**Bulk modulus and density of crystals of four elements**

For 19 crystals of four elements, we calculated bulk modulus and density with PET-OMAD-S in UPET 0.3.1. The results are in the table.

| crystal | structure | bulk modulus (GPa) | density (g/cm³) |
|---|---|---|---|
| HfTa2Nb2C5 | P1 | 277.65 | 11.66 |
| Zr2NbCN2 | I4mm | 247.27 | 7.51 |
| VW2MoSi8 | P-1 | 201.75 | 7.78 |
| GaCdPd10As2 | Pmmm | 164.11 | 10.70 |
| ZrMoO4F2 | Pmmm | 140.73 | 3.82 |
| Ba2ZrTiO6 | Amm2 | 132.20 | 6.12 |
| TiTa2Al8W | Imm2 | 131.47 | 7.23 |
| TiTaAl5W | P4/mmm | 131.04 | 7.25 |
| Lu4Ag2AuPt | R-3m | 96.86 | 13.00 |
| GaInBAs3 | P3m1 | 70.61 | 5.46 |
| Ga4In2As3P3 | Cm | 65.70 | 4.95 |
| AlIn4BAs6 | C222 | 64.02 | 5.37 |
| AlGaBSb3 | Imm2 | 61.20 | 5.27 |
| Li2Mg3As2S | P4/mmm | 54.22 | 3.15 |
| Zn3CdTe2Se2 | Pm | 51.59 | 5.64 |
| Al4In4Sb7As | Fmm2 | 47.30 | 5.03 |
| Ga2In4Sb5As | P3m1 | 44.41 | 5.64 |
| CsRb3Pd2C4 | Cm | 33.22 | 4.09 |
| K4Li4SeS3 | I4mm | 27.99 | 2.29 |

In most cases, the crystal with the higher density also has the higher bulk modulus. Zn3CdTe2Se2 is an exception. Its density is higher than that of ZrMoO4F2 (5.64 g/cm³ against 3.82 g/cm³), but its bulk modulus is lower (51.59 GPa against 140.73 GPa). The density is highest for Lu4Ag2AuPt, with 13.00 g/cm³, and lowest for K4Li4SeS3, with 2.29 g/cm³. Of the crystals, 3 contain tantalum. Their mean density is 8.71 g/cm³, against 5.99 g/cm³ for the others.

These calculations do not show whether all of these crystals can be made. Some exist only on paper.